# Minimum optical phonon frequency and mean nearest-neighbour distance calculated for crystals of space group Cmmm

The following table gives the minimum optical phonon frequency and mean nearest-neighbour distance of 11 crystals of space group Cmmm, as calculated in UPET 0.3.1 with PET-OMat-S.

```
crystal     min. optical phonon at Γ (cm⁻¹)  mean nearest-neighbour distance (Å)
VCoO4                                  -213                                1.892
MnCuF4                                 -175                                2.013
HfMo2N                                   90                                2.145
TiNi2RuSi8                              -47                                2.380
Li2CoCl4                                102                                2.484
RuMo3Si8                                 51                                2.500
Al4CuIr                                -147                                2.541
NbSi                                    -91                                2.603
TiTaGe2                                 -38                                2.622
Ba3HfSn2S9                              -84                                2.700
In2CoAu                                 -38                                2.756
```

The mean nearest-neighbour distance ranges from 1.892 Å for VCoO4 to 2.756 Å for In2CoAu. In this table, the minimum optical phonon frequency and the mean nearest-neighbour distance show no clear relation to each other. The phonon table lists imaginary frequencies as negative numbers. A structure with one or more of them is not stable in the form shown.